# Calculated change in volume per atom, substitution energy and distance to the site's neighbours for gallium-doped crystals

This memo covers 8 gallium-doped crystals. For each one the table gives change in volume per atom, substitution energy and distance to the site's neighbours, as calculated with PBEsol in GPAW.

```
crystal  crystal structure                                                             defect  change in volume (%)  substitution energy (eV)  mean distance to neighbours (Å)
Nb6BiSb               Pm-3                                         Ga-doped, cell of 32 atoms                  -0.6                       0.8                           2.8910
SiGe                    Cm                                         Ga-doped, cell of 32 atoms                   0.5                       0.4                           2.4312
SiGe5                 C2/m                                         Ga-doped, cell of 24 atoms                   0.1                       0.3                           2.4351
Ge                 diamond                                         Ga-doped, cell of 32 atoms                   0.0                       0.1                           2.4427
Si2GeSn              P-4m2  Ga-doped, +2% biaxial strain in the (001) plane, cell of 32 atoms                  -0.8                       0.1                           2.4361
Si3Sn                P-4m2                                         Ga-doped, cell of 32 atoms                  -1.3                       0.0                           2.4143
Ge7Sn                   Cm                                         Ga-doped, cell of 32 atoms                  -1.7                      -0.2                           2.4481
Li                     hcp                                         Ga-doped, cell of 72 atoms                  -1.6                      -0.7                           2.9002
```

The largest change in volume per atom in the table belongs to Ga-doped SiGe, at 0.5 %, and the smallest to Ga-doped Ge7Sn, at -1.7 %. Sorting by substitution energy mostly sorts by change in volume per atom as well: crystals with a higher substitution energy generally show a larger change in volume per atom. Ga-doped Nb6BiSb goes against this: its substitution energy is higher than that of Ga-doped SiGe5 (0.8 eV against 0.3 eV), yet its change in volume per atom is smaller (-0.6 % against 0.1 %). Crystals that contain tin (3 of them) average -1.3 % in change in volume per atom, compared with -0.3 % for the remainder. The defects are neutral, and their energies are for atoms exchanged with the pure elements.